**Calculated values: lattice parameter a and minimum direct gap of crystals of space group P31m that contain nitrogen**

Listed below are the lattice parameter a and minimum direct gap of 12 crystals of space group P31m that contain nitrogen. All values were calculated with PBEsol in Quantum ESPRESSO.

\begin{tabular}{lrr}
\hline
crystal & a (Å) & minimum direct gap (eV) \\
\hline
Ga5InN6 & 5.6137 & 1.4 \\
Y3Al2InN6 & 6.1387 & 1.3 \\
AlGa3In2N6 & 5.6873 & 1.2 \\
ScAl2B3N6 & 5.0740 & 3.6 \\
ScAl2In3N6 & 5.8566 & 1.3 \\
Sc2AlGa3N6 & 5.7078 & 2.5 \\
Sc6AsN5 & 6.3478 & 1.7 \\
Al2GaB3N6 & 4.9451 & 4.0 \\
Al3GaB2N6 & 5.0942 & 3.8 \\
ScAl2Ga3N6 & 5.5834 & 2.7 \\
Al2GaIn3N6 & 5.7496 & 0.7 \\
AlGa5N6 & 5.4917 & 2.3 \\
\hline
\end{tabular}

Sc6AsN5 has the largest lattice parameter a in the table (6.3478 Å), and Al2GaB3N6 has the smallest lattice parameter a (4.9451 Å). Where the lattice parameter a is larger, the minimum direct gap is mostly smaller. Against this tendency, Sc6AsN5 has a larger lattice parameter a than AlGa3In2N6 (6.3478 Å and 5.6873 Å) and still a larger minimum direct gap (1.7 eV and 1.2 eV). Nearly equal lattice parameter a does not imply similar minimum direct gap: Sc2AlGa3N6 and Al2GaIn3N6 have 5.7078 Å and 5.7496 Å, but 2.5 eV and 0.7 eV. The mean lattice parameter a is 5.0378 Å for the 3 crystals that contain boron and 5.7974 Å for the others.